### Table of work function and surface energy, films with (010) faces

Below, 11 films with (010) faces with their work function and surface energy, each value calculated at the PBEsol level in VASP 6.6.1.

| crystal | crystal structure | film | work function (eV) | surface energy (J/m²) |
|---|---|---|---|---|
| Pt2TeS(010) | P2_1/m | 5.7 Å | 4.94 | 0.980 |
| WP2(010) | Cmc2_1 | 5.6 Å | 5.05 | 1.649 |
| ZrRuP(010) | Pnma | 5.8 Å | 4.13 | 2.577 |
| HfTa3(010) | Cmmm | 7.1 Å | 4.64 | 2.291 |
| FeCo(010) | Cmmm | 16.0 Å | 5.03 | 2.632 |
| InNi2Sb(010) | Pmn2_1 | 18.3 Å | 4.15 | 1.233 |
| MgZnO2(010) | Cmmm | 7.8 Å | 5.06 | 3.220 |
| ZrCoH3(010) | Cmcm | 10.3 Å | 4.82 | 2.561 |
| NbMo5(010) | Cmmm | 4.5 Å | 4.54 | 2.904 |
| NbTe2(010) | C2/m | 5.5 Å | 5.14 | 0.696 |
| CoNi3Si2(010) | P2_1/m | 7.3 Å | 5.05 | 2.483 |

Knowing the surface energy of a crystal here tells you little about its work function. The surface energy of MgZnO2(010) is the highest in the set (3.220 J/m²), and that of NbTe2(010) is the lowest (0.696 J/m²).